We calculated the bulk modulus, Young's modulus and density of 10 crystals that contain copper. The method was PET-MAD-S 1.6, and the program was UPET. The results are in the table.

| crystal | structure | bulk modulus (GPa) | Young's modulus (GPa) | density (g/cm³) |
|---|---|---|---|---|
| Li4CuAsF3 | P6/mmm | 43 | 46.37 | 3.236 |
| ZrGa2Cu | P4/nmm | 101 | 120.62 | 7.330 |
| Cu2HgPbTe4 | I-42m | 44 | 31.05 | 6.912 |
| Al2CdCu | P-3m1 | 71 | 76.60 | 5.127 |
| Zn2Cu2SiSn3P8 | C2 | 73 | 88.02 | 4.407 |
| CuAgSn8 | C222 | 52 | 27.31 | 7.478 |
| CuIr3 | Cu3Au type | 266 | 288.61 | 19.261 |
| Cu2SiTe3 | Imm2 | 56 | 63.29 | 5.701 |
| ZnAl4Cu | I422 | 103 | 109.32 | 4.379 |
| CuIrGe2 | Pnnm | 149 | 183.31 | 10.552 |

The Young's modulus was highest for CuIr3 (288.61 GPa) and lowest for CuAgSn8 (27.31 GPa). Young's modulus and bulk modulus tended to rise together. A higher Young's modulus usually came with a higher bulk modulus. The tendency failed for Li4CuAsF3 and CuAgSn8. Li4CuAsF3 had a higher Young's modulus (46.37 GPa against 27.31 GPa). But its bulk modulus of 43 GPa was lower than the 52 GPa of CuAgSn8.